# Calculated density, volume per atom and elastic constant C11 of crystals of three elements

For 19 crystals of three elements, the density, volume per atom and elastic constant C11 were determined by calculation. The method was r2SCAN+rVV10 and the code was VASP 6.6.1.

| crystal | structure | density (g/cm³) | volume per atom (Å³) | C11 (GPa) |
|---|---|---|---|---|
| H4BrN | P-43m | 2.582 | 10.50 | 44.0 |
| Lu2MgIn | Heusler | 8.312 | 24.42 | 72.8 |
| Bi2Te2Se | R-3m | 7.548 | 33.09 | 75.9 |
| CaH2O2 | P-3m1 | 2.348 | 10.48 | 114.0 |
| CdH2O2 | P-3m1 | 5.006 | 9.71 | 123.4 |
| Hf3Se5S | P3m1 | 7.190 | 24.70 | 132.6 |
| MnH2O2 | P-3m1 | 3.422 | 8.63 | 151.9 |
| KMgF3 | cubic perovskite | 3.237 | 12.35 | 161.7 |
| PtTeSe | P3m1 | 9.793 | 22.70 | 173.1 |
| KNiF3 | cubic perovskite | 4.054 | 12.68 | 176.7 |
| MgH2O2 | P-3m1 | 2.505 | 7.73 | 183.4 |
| InAuO2 | R-3m | 9.735 | 14.66 | 187.2 |
| GaIn3N4 | P-43m | 6.783 | 14.39 | 204.2 |
| Ta4GeC3 | P-43m | 10.729 | 16.11 | 266.0 |
| SiPbC2 | P-6m2 | 5.916 | 18.20 | 304.0 |
| ZrGeN2 | R-3m | 6.180 | 12.89 | 323.9 |
| ZrSiO4 | I-4m2 | 4.469 | 11.35 | 334.7 |
| NbFeSb | half-Heusler | 8.699 | 17.21 | 347.2 |
| GeSiC2 | P-6m2 | 3.417 | 15.16 | 500.0 |

The highest elastic constant C11 in the table belongs to GeSiC2 (500.0 GPa), and the lowest to H4BrN (44.0 GPa). The density and the elastic constant C11 do not appear to be related in any systematic way here.